Computed minimum direct gaps in crystals that contain strontium

In this table you will find 7 crystals that contain strontium. I computed their minimum direct gaps with revPBE, running SIESTA 5.4.2. The geometries used here come from an earlier relaxation with PBEsol, which is a different method. The mean atomic mass in the table is not a result of the calculations. It follows directly from the formula.

```
crystal     structure  mean atomic mass (u)  minimum direct gap (eV)
SrTi2SnO6      P4/mmm                  39.8                    1.639
BaSrTi2O6       Fm-3m                  41.7                    1.830
BaSrTi2O6        P4mm                  41.7                    2.252
Sr2HfTiO6        Pmm2                  49.8                    2.803
Sr2HfTiO6        I4/m                  49.8                    2.809
BaSrHf2O6      P4/mmm                  67.8                    3.978
BaSrZrSnO6      F-43m                  53.1                    4.379
```

- On the whole, crystals with a higher mean atomic mass also have a larger minimum direct gap, though the rule is not strict.
- I would point to BaSrHf2O6 and BaSrZrSnO6 as a case that goes against this. Although BaSrHf2O6 has the higher mean atomic mass (67.8 u, compared with 53.1 u), its minimum direct gap (3.978 eV) is smaller than that of BaSrZrSnO6 (4.379 eV).
- The minimum direct gap ranges from 1.639 eV for SrTi2SnO6 up to 4.379 eV for BaSrZrSnO6.